Table of maximum shift of a host atom and maximum gap near the Fermi level for fluorine interstitials

This table gives maximum shift of a host atom and maximum gap near the Fermi level for 9 fluorine interstitials. They were computed in the unnamed code at the PBE level.

```
crystal     crystal structure                                                                   defect  max. shift of a host atom (Å)  max. gap near the Fermi level (eV)
Ba4Cu2S3O3                 Cm                                         F interstitial, cell of 37 atoms                            0.3                                0.28
SnO2                 P4_2/nmc                                         F interstitial, cell of 25 atoms                            0.3                                0.51
Li2MgMn3O8               R-3m                                         F interstitial, cell of 29 atoms                            0.2                                0.82
YSc4InN6                   C2                                         F interstitial, cell of 37 atoms                            0.4                                1.08
GeO2                 P4_2/mnm                                         F interstitial, cell of 25 atoms                            0.8                                1.17
Ge3N4                  P6_3/m                                         F interstitial, cell of 29 atoms                            0.4                                1.66
ZrHf2N4                    Pm                                         F interstitial, cell of 29 atoms                            0.4                                1.87
RbNaH2O2                   Pm  F interstitial, +1% biaxial strain in the (001) plane, cell of 37 atoms                            1.2                                2.95
CsTlSnF6                 P3m1                                         F interstitial, cell of 28 atoms                            1.0                                3.10
```

The largest maximum gap near the Fermi level in the table belongs to the F interstitial in CsTlSnF6, at 3.10 eV, and the smallest to the F interstitial in Ba4Cu2S3O3, at 0.28 eV. The maximum shift of a host atom and the maximum gap near the Fermi level tend to rise together: a larger maximum shift of a host atom usually goes with a larger maximum gap near the Fermi level. Compare the F interstitial in GeO2 and the F interstitial in ZrHf2N4: the maximum shift of a host atom is 0.8 Å for the F interstitial in GeO2 and 0.4 Å for the F interstitial in ZrHf2N4, while the maximum gap near the Fermi level is 1.17 eV and 1.87 eV. So the crystal with the larger maximum shift of a host atom here has the smaller maximum gap near the Fermi level.